# Comparing electron affinity and ionisation energy across films that contain silicon

Below are 17 films that contain silicon. Their electron affinity and ionisation energy come from calculations with PBE0@PBE, run in GPAW. Before these calculations, each structure had been relaxed with PBE.

| crystal | crystal structure | film | electron affinity (eV) | ionisation energy (eV) |
|---|---|---|---|---|
| SnSiO4(010) | Cmmm | 9.8 Å | 5.1 | 8.73 |
| SiGeO4(010) | Cmmm | 12.4 Å | 4.8 | 9.58 |
| HfSiO4(010) | Cmmm | 13.1 Å | 4.7 | 8.91 |
| Si2GeN4(010) | P2_1/m | 7.5 Å | 4.1 | 7.09 |
| ZnSiN2(11-20) | R3m | 9.3 Å | 3.6 | 6.80 |
| Si2P2O(010) | Cmc2_1 | 9.5 Å | 3.5 | 6.02 |
| SiGe6(100) | C2/m | 16.3 Å, H-capped | 3.2 | 5.09 |
| SiGeN2O(100) | P2_1 | 19.3 Å | 3.0 | 8.14 |
| SiGe(110) | zinc blende | 11.9 Å, H-capped | 2.9 | 5.22 |
| Si5Ge(11-20) | P3m1 | 5.9 Å, H-capped | 2.8 | 5.57 |
| ZrSiO4(110) | I4_1/amd | 7.1 Å | 2.6 | 9.44 |
| SiGe5(100) | Imm2 | 4.0 Å, H-capped | 2.4 | 5.75 |
| SiC(110) | zinc blende | 7.8 Å, H-capped | 2.4 | 6.08 |
| SiO2(100) | I4_1/amd | 5.3 Å | 2.1 | 8.70 |
| Si3Ge(11-20) | P3m1 | 3.9 Å, H-capped | 2.0 | 6.36 |
| SiCO4(010) | Cc | 7.8 Å | 1.8 | 10.34 |
| MgSiO3(0001) | R-3 | 9.1 Å | 0.6 | 6.91 |

Put the electron affinity column next to the ionisation energy column and no pattern appears. In this set there is no clear link between them. Of all the crystals here, SnSiO4(010) has the largest electron affinity, with 5.1 eV. The smallest electron affinity is found for MgSiO3(0001), with 0.6 eV.